Calculated net spin moment per atom, volume per atom and formation energy of crystals that contain phosphorus

Collected here are the net spin moment per atom, volume per atom and formation energy of 9 crystals that contain phosphorus, as obtained from PBE+U calculations in VASP.

```
crystal    structure  net moment per atom (μB)  volume per atom (Å³)  formation energy (eV/atom)
BaMnP2O7         P-1                       0.0                  13.9                      -2.928
Mn3PO4F3          R3                       0.0                  18.3                      -2.585
K2FeP2O7     P-42_1m                       0.0                  15.8                      -2.575
LiFe2P2O8         Cm                       0.0                  10.8                      -2.403
Cr2HgP2O8       Fddd                       0.0                  12.9                      -2.233
Gd2NiAsP    P6_3/mmc                       2.8                  20.8                      -1.245
SrGd2AlP3       Cmce                       2.1                  23.7                      -1.032
GdCu2P2       P4/nmm                       1.4                  16.1                      -0.621
GdMn4P12        Im-3                       0.1                  14.7                      -0.479
```

With 23.7 Å³, SrGd2AlP3 shows the largest volume per atom of the set, whereas LiFe2P2O8, at 10.8 Å³, shows the smallest volume per atom. A tendency can be seen for the volume per atom to be larger in crystals whose net spin moment per atom is larger. GdMn4P12 and Mn3PO4F3 run against this tendency: the net spin moment per atom of GdMn4P12 is larger (0.1 μB against 0.0 μB), yet its volume per atom is smaller (14.7 Å³ against 18.3 Å³). Taken on their own, the 5 crystals that contain oxygen give a mean volume per atom of 14.3 Å³, against 18.8 Å³ for the rest.